## Computed density and mean nearest-neighbour distance in crystals of space group Pm that contain nitrogen

The table below lists the density and mean nearest-neighbour distance of 12 crystals of space group Pm that contain nitrogen, which I calculated with PET-OMat-S in UPET. Unlike the other values, the mean atomic mass follows from the chemical formula and not from the calculations.

| crystal | mean atomic mass (u) | density (g/cm³) | mean nearest-neighbour distance (Å) |
|---|---|---|---|
| Ta2Nb2V2C5N | 60.30 | 8.841 | 2.10 |
| AlGa6InN8 | 42.01 | 5.767 | 1.96 |
| Ga4SbAs2N | 70.56 | 5.433 | 2.27 |
| Y2Sc5InN8 | 39.34 | 5.219 | 2.28 |
| AlGaSbN | 58.12 | 5.173 | 2.14 |
| B3As3N8 | 26.38 | 4.360 | 1.65 |
| Sc4Ga3BN8 | 31.99 | 4.296 | 1.91 |
| Zr3Si2GeN8 | 36.75 | 4.294 | 1.86 |
| YScAl2N4 | 30.48 | 3.748 | 1.97 |
| ScAl3N4 | 22.74 | 3.269 | 1.92 |
| Al7GaP4N4 | 27.41 | 2.986 | 2.07 |
| KNaH4N2 | 11.77 | 1.544 | 1.41 |

On the whole, crystals with a larger mean nearest-neighbour distance also have a higher mean atomic mass, though the rule is not strict. Not every pair fits. For Y2Sc5InN8 and Ta2Nb2V2C5N the mean nearest-neighbour distance is 2.28 Å and 2.10 Å, the mean atomic mass 39.34 u and 60.30 u, so Y2Sc5InN8 has the lower mean atomic mass in spite of its larger mean nearest-neighbour distance. At one end of the range in mean nearest-neighbour distance stands Y2Sc5InN8 with 2.28 Å, at the other KNaH4N2 with 1.41 Å. Keep in mind that some of these crystals exist only on paper, and calculations like these do not show which of them can be made.